### Computed surface energy, mean nearest-neighbour distance and density of states near the Fermi level of films that contain tungsten

Listed are 13 films that contain tungsten with their surface energy, mean nearest-neighbour distance and density of states near the Fermi level, all calculated with PBEsol as implemented in VASP 6.6.1.

```
crystal        crystal structure    film  surface energy (J/m²)  mean nearest-neighbour distance (Å)  DOS within 0.2 eV of the Fermi level (states/eV per atom)
VWSi4(010)                  Cmmm   3.9 Å                   2.55                                 2.47                                                       1.19
TaW2Mo(010)                 Cmm2   4.5 Å                   3.17                                 2.58                                                       1.02
WMo3(110)                 P4/mmm   6.7 Å                   3.31                                 2.65                                                       0.98
NiW(110)                  P4/mmm   9.4 Å                   3.10                                 2.55                                                       0.91
TiW3(100)                   C2/m  13.4 Å                   3.24                                 2.68                                                       0.87
NbWSi4(100)                 C2/m   4.0 Å                   2.37                                 2.51                                                       0.86
WMoN(11-20)                  R3m   4.3 Å                   3.10                                 1.98                                                       0.80
TiWN(11-20)                 P3m1   7.5 Å                   3.03                                 2.02                                                       0.67
TiWO4(010)                  Cmmm  10.3 Å                   0.93                                 1.93                                                       0.65
W2MoSi6(110)              I4/mmm   6.8 Å                   2.50                                 2.54                                                       0.65
W3Si4Ge2(001)               C2/m   9.0 Å                   2.91                                 2.54                                                       0.53
WSnTe4(110)                 Imma   5.6 Å                   0.23                                 2.67                                                       0.48
Ti2WSi6(100)                C2/m   8.1 Å                   1.90                                 2.49                                                       0.47
```

The surface energies span 0.23 J/m² (WSnTe4(110)) to 3.31 J/m² (WMo3(110)). Crystals with a higher density of states near the Fermi level mostly have a higher surface energy as well, though not without exception. The tendency does not hold for VWSi4(010) and TiW3(100). With a higher density of states near the Fermi level (1.19 states/eV per atom against 0.87 states/eV per atom), VWSi4(010) still has a lower surface energy (2.55 J/m² against 3.24 J/m²). NbWSi4(100) and W3Si4Ge2(001) likewise break the trend. The density of states near the Fermi level of NbWSi4(100) is higher, at 0.86 states/eV per atom compared with 0.53 states/eV per atom, whereas its surface energy is lower: 2.37 J/m² against 2.91 J/m² for W3Si4Ge2(001).